# Crystals that contain hafnium: volume per atom, product of resistivity and mean free path and Drude plasma energy

Listed below are 10 crystals that contain hafnium with their volume per atom, product of resistivity and mean free path and Drude plasma energy, as obtained from r2SCAN calculations in the unnamed plane-wave code.

| crystal | volume per atom (Å³) | resistivity × mean free path (×10⁻¹⁶ Ω m²) | Drude plasma energy (eV) |
|---|---|---|---|
| Hf2TaC3 (I4/mmm) | 11.96 | 13.32 | 5.7 |
| HfNb2CN2 (P-3m1) | 11.28 | 8.18 | 6.9 |
| HfAu2 (I4/mmm) | 18.35 | 20.43 | 3.2 |
| HfTaN2 (P-6m2) | 11.05 | 13.46 | 4.5 |
| ZrHfTiN3 (P3m1) | 11.08 | 8.22 | 6.9 |
| Zr2HfC3 (I4/mmm) | 12.88 | 34.00 | 3.1 |
| Hf2TiC3 (I4/mmm) | 11.79 | 28.99 | 3.3 |
| HfTaSi (P4/nmm) | 17.70 | 16.50 | 4.4 |
| ScHfSn (P4/nmm) | 23.33 | 24.41 | 2.8 |
| ZrHfAl4 (F-43m) | 17.34 | 70.26 | 1.6 |

Of all entries, ScHfSn has the largest volume per atom, at 23.33 Å³, and HfTaN2 the smallest, at 11.05 Å³. The Drude plasma energy and the volume per atom largely run in opposite directions: the larger the volume per atom, the lower the Drude plasma energy in most cases.

One deviation is found for HfNb2CN2 and HfTaN2. The volume per atom is 11.28 Å³ for HfNb2CN2 and 11.05 Å³ for HfTaN2, while the Drude plasma energy is 6.9 eV and 4.5 eV, so the Drude plasma energy of HfNb2CN2 is higher despite its larger volume per atom. A similar volume per atom does not imply a similar Drude plasma energy, as seen for Hf2TaC3 (11.96 Å³, 5.7 eV) and Hf2TiC3 (11.79 Å³, 3.3 eV).